The table lists mean nearest-neighbour distance, formation energy and density for 12 crystals that contain selenium, all calculated with LAK in VASP.

| crystal | structure | mean nearest-neighbour distance (Å) | formation energy (eV/atom) | density (g/cm³) |
|---|---|---|---|---|
| CdHgTeSe | Pmm2 | 2.77 | -0.37 | 6.3 |
| MgCdSeS | Pmm2 | 2.53 | -1.22 | 3.9 |
| Al2CdSe4 | I-4 | 2.45 | -0.96 | 4.2 |
| CdHg3SeS3 | Amm2 | 2.62 | -0.27 | 6.5 |
| LiInSe2 | R-3m | 2.81 | -0.95 | 5.1 |
| CdPbSeS | Pmm2 | 2.71 | -0.68 | 5.3 |
| Mn2TeSe | P3m1 | 2.65 | -0.76 | 4.3 |
| Pb4TeSe3 | Pm-3m | 3.21 | -0.63 | 7.5 |
| Mg5SeS4 | I-4m2 | 2.47 | -1.64 | 2.3 |
| CdHg2Se3 | Cmc2_1 | 2.71 | -0.31 | 6.7 |
| NaCuSe | P4/nmm | 2.70 | -0.72 | 4.8 |
| NaAsSe2 | R3m | 2.82 | -0.47 | 4.4 |

On the whole, a higher density went with a higher formation energy in this table. The comparison of LiInSe2 with NaAsSe2 ran the other way. With 5.1 g/cm³ against 4.4 g/cm³, LiInSe2 had the higher density, yet its formation energy of -0.95 eV/atom was lower than the -0.47 eV/atom of NaAsSe2.

Of the crystals listed, 3 contain mercury. Their mean density was 6.5 g/cm³, that of the others 4.6 g/cm³. In density, the table spanned 2.3 g/cm³ (Mg5SeS4) to 7.5 g/cm³ (Pb4TeSe3).